Summary: elastic constant C11 and formation energy of crystals that contain aluminium

For 9 crystals that contain aluminium I computed the elastic constant C11 and formation energy with MACE-MPA-0 in MACE 0.3.16. The table gives the results.

| crystal | structure | C11 (GPa) | formation energy (eV/atom) |
|---|---|---|---|
| Nb8Al2C3N3 | P-3m1 | 337.8 | -0.70 |
| LaAl2BiO6 | P4/mmm | 316.0 | -2.81 |
| Al2Ir | I4_1/amd | 279.0 | -0.59 |
| AlInO3 | P6_3/mmc | 271.9 | -2.43 |
| Zr3Al3NiCu2 | P-62m | 178.7 | -0.53 |
| La2Al8Fe | P4/mmm | 148.1 | -0.30 |
| Al3In2As3P2 | R3m | 122.8 | -0.38 |
| AlCoAg2 | Heusler | 117.5 | 0.18 |
| Al5As2P2N | R3m | 105.3 | -0.53 |

At the top of the range in formation energy is AlCoAg2 with 0.18 eV/atom, at the bottom LaAl2BiO6 with -2.81 eV/atom. In general, where the formation energy is higher, the elastic constant C11 tends to be lower. One exception is La2Al8Fe: its formation energy is higher than that of Al5As2P2N (-0.30 eV/atom against -0.53 eV/atom), yet its elastic constant C11 is higher (148.1 GPa against 105.3 GPa).